For each of 12 nitrogen-doped crystals that contain oxygen the table gives density of states near the Fermi level and substitution energy from PBEsol calculations run in Quantum ESPRESSO 7.5.

```
crystal,crystal structure,defect,DOS within 0.4 eV of the Fermi level (states/eV per atom),substitution energy (eV)
Ba2TiTaO6,P4/mmm,"N-doped, cell of 30 atoms",0.181,3.114
Ag5Pb2O6,P-31m,"N-doped, cell of 26 atoms",0.097,2.846
SrPd3O4,Pm-3n,"N-doped, cell of 32 atoms",0.301,2.835
LaO,rock salt,"N-doped, cell of 32 atoms",0.439,2.655
InCu3O2,R-3m,"N-doped, cell of 24 atoms",0.182,2.308
RhO2,P4_2/mnm,"N-doped, cell of 24 atoms",0.531,2.193
PtRuO4,Cmmm,"N-doped, cell of 24 atoms",0.520,1.986
IrRuO4,Cmmm,"N-doped, −1.5% biaxial strain in the (100) plane, cell of 24 atoms",0.479,1.921
TiRu3O8,Cmmm,"N-doped, cell of 24 atoms",0.566,1.749
IrO2,P4_2/mnm,"N-doped, cell of 24 atoms",0.445,1.654
CdCO,I2_12_12_1,"N-doped, cell of 24 atoms",0.151,0.908
Ga2CO,P3m1,"N-doped, cell of 36 atoms",0.071,-2.259
```

No pattern connecting density of states near the Fermi level and substitution energy emerges from this table. The energies refer to neutral defects and to atoms taken from or returned to the pure elements.